# Calculated maximum gap near the Fermi level and distance to the site's neighbours of tin-doped crystals

For each of 10 tin-doped crystals, we calculated the maximum gap near the Fermi level and distance to the site's neighbours with r2SCAN, using the unnamed plane-wave code, and the results are collected in the table below.

```
crystal     crystal structure                             defect  max. gap near the Fermi level (eV)  mean distance to neighbours (Å)
ZnGeN2                 Pna2_1         Sn-doped, cell of 32 atoms                               1.994                            2.036
LaGaO3                   R-3c         Sn-doped, cell of 40 atoms                               3.820                            2.106
GaInCu2O4                Pmma         Sn-doped, cell of 32 atoms                               0.375                            2.108
Ga3InCu4O8               P2/m         Sn-doped, cell of 32 atoms                               0.571                            2.110
ScAl3C3              P6_3/mmc         Sn-doped, cell of 56 atoms                               0.595                            2.170
Sc2GaInN4                R-3m         Sn-doped, cell of 32 atoms                               2.199                            2.212
GaAlSb2                 I-42d         Sn-doped, cell of 32 atoms                               0.907                            2.646
Ga2Ag2TeS3                 C2         Sn-doped, cell of 32 atoms                               0.618                            2.653
InSe                        –  Sn-doped, sheet, cell of 32 atoms                               1.131                            2.793
GeSe2                   I-42d         Sn-doped, cell of 48 atoms                               1.426                            2.821
```

The distance to the site's neighbours is largest for Sn-doped GeSe2 (2.821 Å) and smallest for Sn-doped ZnGeN2 (2.036 Å). If you compare the maximum gap near the Fermi level with the distance to the site's neighbours crystal by crystal, no clear trend appears.